**Sheets that contain selenium: mean nearest-neighbour distance, minimum direct gap, layer spacing and interlayer binding energy**

The following table collects the mean nearest-neighbour distance, minimum direct gap, layer spacing and interlayer binding energy for 10 sheets that contain selenium. Every entry comes from a calculation with r2SCAN+D3(BJ) in GPAW 26.7.0.

```
crystal                            form  mean nearest-neighbour distance (Å)  minimum direct gap (eV)  layer spacing (Å)  binding energy of the two layers (J/m²)
SnSeS           turned 180°, Se over Se                                2.625                    1.527             6.0942                                    0.276
HfTeSe             parallel, Se over Se                                2.740                    0.960             6.5231                                    0.317
HfSeS               parallel, Se over S                                2.585                    1.902             6.6487                                    0.207
GaSe            turned 180°, Se over Ga                                2.446                    2.138             8.0709                                    0.249
GaInSeS      parallel, Se over a hollow                                2.491                    1.728             8.1333                                    0.251
Ga2TeSe   turned 180°, Te over a hollow                                2.497                    1.432             8.2445                                    0.242
GaInSe2         turned 180°, Se over Se                                2.553                    1.736             8.9527                                    0.161
GaInTeSe        turned 180°, Te over Se                                2.628                    1.638             9.2082                                    0.152
BiSbSe3         turned 180°, Se over Sb                                2.854                    0.687             9.8134                                    0.309
Bi2Te2Se           parallel, Te over Se                                3.014                    0.946            11.2272                                    0.178
```

Reading down the minimum direct gap column, GaSe has the largest value at 2.138 eV, and BiSbSe3 has the smallest at 0.687 eV. Now compare mean nearest-neighbour distance with minimum direct gap. On the whole, the crystals with a larger mean nearest-neighbour distance are the ones whose minimum direct gap is smaller.

An exception appears with HfSeS and GaInSeS. Although HfSeS has the larger mean nearest-neighbour distance (2.585 Å against 2.491 Å), its minimum direct gap of 1.902 eV is larger than the 1.728 eV of GaInSeS. GaInTeSe and Ga2TeSe also go against the tendency. The mean nearest-neighbour distance of GaInTeSe is larger (2.628 Å versus 2.497 Å), and still the minimum direct gap of GaInTeSe, at 1.638 eV, is larger than that of Ga2TeSe, at 1.432 eV. Among the crystals, 5 contain gallium. Their minimum direct gap averages 1.734 eV, and that of the other crystals averages 1.204 eV.